Calculated density, minimum optical phonon frequency and elastic constant C33 of crystals of space group P-6m2 that contain silver

This table holds calculated density, minimum optical phonon frequency and elastic constant C33 for 11 crystals of space group P-6m2 that contain silver. The method is SevenNet-l3i5, the program SevenNet 0.13.0.

| crystal | density (g/cm³) | min. optical phonon at Γ (cm⁻¹) | C33 (GPa) |
|---|---|---|---|
| Al2CuAgO4 | 5.54 | 54 | 429 |
| KAgMo2C2 | 6.20 | 52 | 168 |
| CdAgN | 6.92 | 83 | 198 |
| Sr2Cd5Ag5 | 7.28 | 33 | 85 |
| Al2AgAuO4 | 7.65 | 53 | 399 |
| Li2Zn2AgAu | 7.69 | −36 | 106 |
| MgAg4Ge | 7.96 | −57 | 124 |
| Zn2AgAuPd2 | 11.29 | −31 | 173 |
| AgAu2Sb | 12.79 | 26 | 131 |
| InAgAu2 | 13.12 | 46 | 164 |
| AgAu2Pd | 14.49 | 41 | 216 |

The minimum optical phonon frequency mostly rises with the elastic constant C33: a higher elastic constant C33 tends to mean a higher minimum optical phonon frequency. Against this tendency, Al2AgAuO4 has a higher elastic constant C33 than CdAgN (399 GPa against 198 GPa) and yet a lower minimum optical phonon frequency (53 cm⁻¹ against 83 cm⁻¹). The minimum optical phonon frequency ranges from −57 cm⁻¹ for MgAg4Ge to 83 cm⁻¹ for CdAgN. The table lists imaginary phonon frequencies as negative numbers, and any such value shows that the structure is unstable in this form. These results say nothing about whether every crystal listed can be made. Some of them exist only on paper.